# Exercise: lattice parameter a and density for crystals of space group P4/mmm

This exercise uses 12 crystals of space group P4/mmm. Their lattice parameter a and density come from calculations with CHGNet 0.3.0+D3(BJ) in the chgnet package. The mean atomic mass was worked out from the formula. It is not a result of the calculations.

| crystal | a (Å) | density (g/cm³) | mean atomic mass (u) |
|---|---|---|---|
| TiSnPb2O6 | 4.045 | 8.6 | 68 |
| BaSrHf2O6 | 4.152 | 7.9 | 68 |
| Sr2HfTiO6 | 5.674 | 6.3 | 50 |
| KLaSn2O6 | 4.074 | 6.2 | 51 |
| Ba2ZrTiO6 | 4.139 | 6.0 | 51 |
| Sr2ZrSnO6 | 5.829 | 5.7 | 48 |
| BaSrTi2O6 | 5.606 | 5.6 | 42 |
| RbZn4As3 | 4.195 | 5.5 | 71 |
| Sr2NbAlO6 | 3.960 | 5.3 | 39 |
| Sr2ZrTiO6 | 5.711 | 5.1 | 41 |
| BaCaTi2O6 | 3.938 | 5.0 | 37 |
| Ca2TiSnO6 | 3.963 | 4.6 | 34 |

The density ranges from 4.6 g/cm³ for Ca2TiSnO6 to 8.6 g/cm³ for TiSnPb2O6. Sort the crystals by density. The mean atomic mass then mostly grows as well. So a higher density tends to mean a higher mean atomic mass.

The trend fails for Sr2HfTiO6 and RbZn4As3. Their density values are 6.3 g/cm³ and 5.5 g/cm³. Their mean atomic mass values are 50 u and 71 u. The mean atomic mass of Sr2HfTiO6 is lower, although its density is higher. Consider the volumes. Each atom in RbZn4As3 takes up 21.5 Å³, against 13.0 Å³ in Sr2HfTiO6. That is why RbZn4As3 is the less dense crystal even though its atoms are heavier. Density is mean atomic mass over volume per atom. BaSrTi2O6 and RbZn4As3 are almost alike in density, with 5.6 g/cm³ and 5.5 g/cm³. In mean atomic mass they are clearly apart, with 42 u and 71 u.